# Crystals that contain rhodium and their density of states near the Fermi level and formation energy

The density of states near the Fermi level and formation energy of 11 crystals that contain rhodium were calculated with PBE in CP2K, and the results are collected in the following table. Of the quantities in the table, the mean atomic mass alone is fixed by the formula and is not a calculated result.

| crystal | structure | DOS within 0.2 eV of the Fermi level (states/eV per atom) | formation energy (eV/atom) | mean atomic mass (u) |
|---|---|---|---|---|
| Al2CuRh | Heusler | 0.361 | -0.6138 | 55.1 |
| BaSrRhO4 | I4mm | 0.545 | -1.9253 | 56.0 |
| Li2ScTiRh4 | R-3m | 0.465 | -0.6126 | 64.8 |
| Li2ScVRh4 | R-3m | 0.609 | -0.4966 | 65.2 |
| Al3Rh2Ir | Cmmm | 0.292 | -0.9995 | 79.8 |
| Al2RhIr | P4/mmm | 0.307 | -0.9777 | 87.3 |
| HfAlCoRh | P4mm | 0.563 | -0.7081 | 91.8 |
| Rh3Mo | P6_3/mmc | 0.809 | -0.2383 | 101.2 |
| RhRu3 | Pmmn | 0.996 | 0.0052 | 101.5 |
| RhRu | R-3m | 1.049 | 0.0476 | 102.0 |
| PtRhPb4 | I422 | 0.545 | -0.0645 | 187.8 |

The density of states near the Fermi level ranges from 0.292 states/eV per atom for Al3Rh2Ir to 1.049 states/eV per atom for RhRu. Density of states near the Fermi level and formation energy are positively correlated in this set: crystals whose density of states near the Fermi level is higher mostly have a higher formation energy.

Compared with Al2CuRh, BaSrRhO4 combines a higher density of states near the Fermi level (0.545 states/eV per atom versus 0.361 states/eV per atom) with a lower formation energy (-1.9253 eV/atom versus -0.6138 eV/atom), contrary to the tendency stated above. The 4 crystals that contain aluminium have a mean density of states near the Fermi level of 0.381 states/eV per atom, compared with 0.717 states/eV per atom for the others.

These calculations say nothing about whether all of the crystals can be made, and some exist only on paper.